A table of point defects in crystals that contain yttrium with their maximum gap near the Fermi level and change in volume per atom

Calculations with r2SCAN in VASP give the maximum gap near the Fermi level and change in volume per atom for the 17 point defects in crystals that contain yttrium in the table below.

| crystal | crystal structure | defect | max. gap near the Fermi level (eV) | change in volume (%) |
|---|---|---|---|---|
| Y3Sc4N7 | R3m | 11.1% Hf | 0.41 | −1.36 |
| YSc6N7 | C2/m | 14.3% S | 0.50 | 6.98 |
| YInN2 | P-3m1 | 5.56% O | 1.25 | 0.07 |
| Y3Al2InN6 | P31m | 5.56% O | 1.38 | 0.05 |
| YSc2InN4 | P2/m | 12.5% O | 1.38 | −0.43 |
| YScInN3 | C2/m | 16.7% Cd | 1.64 | 0.38 |
| YHSe | P-6m2 | Sb-doped, cell of 24 atoms | 1.93 | 2.45 |
| LuYTa2O8 | C2 | Mo-doped, cell of 24 atoms | 2.32 | −0.16 |
| Y2O3 | P-3m1 | 11.1% As | 2.39 | 17.60 |
| Y2CN2O2 | P6_3/mmc | Si-doped, cell of 42 atoms | 2.42 | 1.78 |
| CsYCdSe3 | Cmcm | 16.7% Al | 2.66 | −0.33 |
| Na3CaYSe4 | P-43m | Lu-doped, cell of 36 atoms | 3.05 | −0.54 |
| YClO | P4/nmm | N-doped, cell of 24 atoms | 3.56 | 0.76 |
| YTaO4 | C2/c | Zr-doped, cell of 24 atoms | 3.79 | −2.51 |
| YAsO4 | I4_1/a | Ca-doped, cell of 24 atoms | 4.64 | 1.27 |
| YAlO3 | R32 | Ca-doped, cell of 40 atoms | 4.79 | −0.20 |
| YScF6 | Fm-3m | Zr-doped, cell of 32 atoms | 6.96 | −1.06 |

Of all the crystals in the table, Zr-doped YScF6 has the largest maximum gap near the Fermi level, 6.96 eV, and Y3Sc4N7 with 11.1% Hf the smallest, 0.41 eV. We find no clear connection between the change in volume per atom and the maximum gap near the Fermi level of these crystals. Averaged over the 7 crystals that contain nitrogen, the maximum gap near the Fermi level is 1.28 eV, compared with 3.61 eV for the remaining crystals.